### Calculated maximum atomic spin moment and change in volume per atom of point defects in crystals that contain titanium

Listed here are 10 point defects in crystals that contain titanium together with their maximum atomic spin moment and change in volume per atom. All values were obtained from PBEsol calculations carried out in the unnamed code.

```
crystal    crystal structure                      defect  max. spin moment of an atom (μB)  change in volume (%)
Ti5VO10                 Amm2                       10% N                             1.500                  -1.0
TiNiO3                   R-3   N-doped, cell of 40 atoms                             1.504                  -0.4
TiRu               CsCl type                    12.5% Mn                             3.238                  -0.9
Ti2CrN3                 Immm                      25% Bi                             2.157                  14.2
Sr2TiO4               I4/mmm   P-doped, cell of 35 atoms                             0.278                   5.6
TiZnO3                   R-3   V-doped, cell of 40 atoms                             0.681                  -0.4
TiCo               CsCl type  Fe-doped, cell of 32 atoms                             0.924                  -0.1
Ti2PdPt9              P4/mmm  Co-doped, cell of 24 atoms                             1.318                  -1.2
Ti4Bi2O11               C2/m   V-doped, cell of 34 atoms                             0.589                  -0.9
HfTi2VO8                  P2  La-doped, cell of 48 atoms                             0.641                   2.1
```

Among these crystals, TiRu with 12.5% Mn shows the largest maximum atomic spin moment (3.238 μB), while P-doped Sr2TiO4 shows the smallest (0.278 μB). A trend linking the change in volume per atom to the maximum atomic spin moment cannot be discerned among these values. For the 6 crystals that contain oxygen, the mean maximum atomic spin moment comes to 0.866 μB, whereas the other crystals average 1.909 μB.